**Crystals that contain lead: volume per atom and maximum zone-centre phonon frequency without LO shift**

The table holds the volume per atom and maximum zone-centre phonon frequency without LO shift of 13 crystals that contain lead. All values are my own calculations with PBE+D3(BJ), run in CP2K.

| crystal | volume per atom (Å³) | max. phonon at Γ, no LO shift (cm⁻¹) |
|---|---|---|
| GePb4C3 (P-4m2) | 22.18 | 486.9 |
| CdPbO2 (P2_1/m) | 19.35 | 480.8 |
| Li2GePbTe4 (I-4) | 33.87 | 359.8 |
| CdPbS2 (R3m) | 30.42 | 277.4 |
| CdPbS2 (P3m1) | 30.38 | 269.7 |
| ZnPb3S4 (R-3m) | 23.33 | 251.8 |
| HgPbSe2 (P3m1) | 34.38 | 171.7 |
| CaPb3 (Cu3Au type) | 29.14 | 155.3 |
| HgPbTeSe (R3m) | 38.20 | 152.1 |
| LaPb3 (Cu3Au type) | 29.71 | 120.2 |
| RbPb2I5 (I4/mcm) | 38.92 | 110.9 |
| RbPbIBr2 (P4/mmm) | 43.92 | 106.5 |
| CsPbI3 (cubic perovskite) | 50.94 | 72.7 |

I see the maximum zone-centre phonon frequency without LO shift and the volume per atom moving in opposite directions in most cases: a crystal with a higher maximum zone-centre phonon frequency without LO shift usually has a smaller volume per atom. An exception I find is Li2GePbTe4, whose maximum zone-centre phonon frequency without LO shift (359.8 cm⁻¹) is higher than that of CaPb3 (155.3 cm⁻¹) while its volume per atom (33.87 Å³) is larger than that of CaPb3 (29.14 Å³). Of all entries, CsPbI3 comes out with the largest volume per atom (50.94 Å³), while CdPbO2 has the smallest (19.35 Å³). Mean volume per atom: 44.59 Å³ over the 3 crystals that contain iodine, 29.10 Å³ over the rest.